The table below lists the formation energy, volume per atom and net spin moment per atom outside the frozen 4f shells of 7 crystals of space group P2_1/c, as calculated with PBE in VASP 6.6.1. Unlike the other columns, the mean atomic mass was not calculated but derived from the formula.

| crystal | formation energy (eV/atom) | volume per atom (Å³) | net moment per atom, without frozen 4f (μB) | mean atomic mass (u) |
|---|---|---|---|---|
| RbPrMnS4 | -1.506 | 27.3 | 0.429 | 59 |
| Tm3Mn3C | 0.025 | 19.1 | 0.369 | 98 |
| Pr2Mn3Ge4 | -0.335 | 19.2 | 1.013 | 82 |
| SmTbFe | 0.143 | 24.2 | 0.000 | 122 |
| Er2Mn3As4 | -0.620 | 17.9 | 0.346 | 89 |
| Nd2Fe3Si2 | -0.339 | 18.6 | 0.649 | 73 |
| Nd2Ni3Si2 | -0.674 | 18.0 | 0.000 | 74 |

In this set, the formation energy is highest for SmTbFe and lowest for RbPrMnS4, with values of 0.143 eV/atom and -1.506 eV/atom. A higher formation energy tends to go with a higher mean atomic mass in this table. This does not hold for Pr2Mn3Ge4 and Er2Mn3As4. The formation energy of Pr2Mn3Ge4 is higher (-0.335 eV/atom against -0.620 eV/atom), but its mean atomic mass is lower (82 u against 89 u).